Calculated band gaps of crystals of space group Pmm2

The band gaps of 7 crystals of space group Pmm2 appear in the table that follows. They come from calculations with HSE06@PBE, carried out in GPAW. Before these calculations were made, each structure was relaxed using PBEsol. Unlike the other columns, the mean atomic mass needs no calculation beyond the formula itself.

| crystal | mean atomic mass (u) | band gap (eV) |
|---|---|---|
| SrZr2PbS6 | 66.96 | 1.76 |
| Zr2InAuO6 | 59.02 | 2.01 |
| MgZr2PbS6 | 60.63 | 2.54 |
| Li2TaNbO6 | 38.37 | 3.83 |
| CsLiTa2O6 | 59.77 | 4.70 |
| CaZr2PbS6 | 62.21 | 1.84 |
| Sr3ZrSn2O9 | 49.03 | 3.63 |

As a general tendency, where the mean atomic mass is higher, the band gap is smaller. This does not hold for every pair. Although the mean atomic mass of CsLiTa2O6 (59.77 u) is higher than that of Sr3ZrSn2O9 (49.03 u), the band gap of CsLiTa2O6 is larger: 4.70 eV against 3.63 eV. The 3 crystals that contain lead have a mean band gap of 2.05 eV, while the others average 3.54 eV. Of all the crystals listed, CsLiTa2O6 has the largest band gap (4.70 eV) and SrZr2PbS6 the smallest (1.76 eV). Consider the crystals that differ only in one element taken from the same group: MgZr2PbS6 2.54 eV, CaZr2PbS6 1.84 eV, SrZr2PbS6 1.76 eV. The band gap drops at each step down the group.